# Calculated minimum direct gap, mean nearest-neighbour distance and minimum optical phonon frequency, crystals of four elements

For 12 crystals of four elements, the minimum direct gap, mean nearest-neighbour distance and minimum optical phonon frequency were calculated with r2SCAN in the unnamed plane-wave code and collected in the table below.

```
crystal     structure  minimum direct gap (eV)  mean nearest-neighbour distance (Å)  min. optical phonon at Γ (cm⁻¹)
Zn3Cd2SeS4      I-4m2                     1.76                               2.4171                               35
KLaTi2O6        Fm-3m                     2.19                               2.1123                             -143
CdHgTeS         P-4m2                     0.15                               2.6490                               12
Sc2GaIn2N5       R-3m                     2.20                               2.2435                               77
AlInAsP           R3m                     1.30                               2.4758                               74
ZnBiAsSe          R3m                     0.56                               2.5488                               30
Li2CdGeSe4      I-42m                     1.88                               2.4448                               56
K2SiI5Br         I4mm                     0.50                               2.8903                              -32
AlGaCu2Te4        I-4                     1.06                               2.5926                               61
Al2Ga2InP5       Imm2                     1.74                               2.3885                               67
LaLuIn2O6         R32                     3.38                               2.1535                             -162
YGaIn2O6        P-6m2                     2.27                               2.0769                              -49
```

The mean nearest-neighbour distance ranged from 2.0769 Å for YGaIn2O6 to 2.8903 Å for K2SiI5Br. Where the mean nearest-neighbour distance was larger, the minimum direct gap was mostly smaller. An example that did not follow was Li2CdGeSe4 against Al2Ga2InP5. The mean nearest-neighbour distance was 2.4448 Å for Li2CdGeSe4 and 2.3885 Å for Al2Ga2InP5, yet the minimum direct gap of Li2CdGeSe4 (1.88 eV) was larger than that of Al2Ga2InP5 (1.74 eV).

Negative values in the phonon table marked imaginary frequencies. A structure with one of these was not stable as given.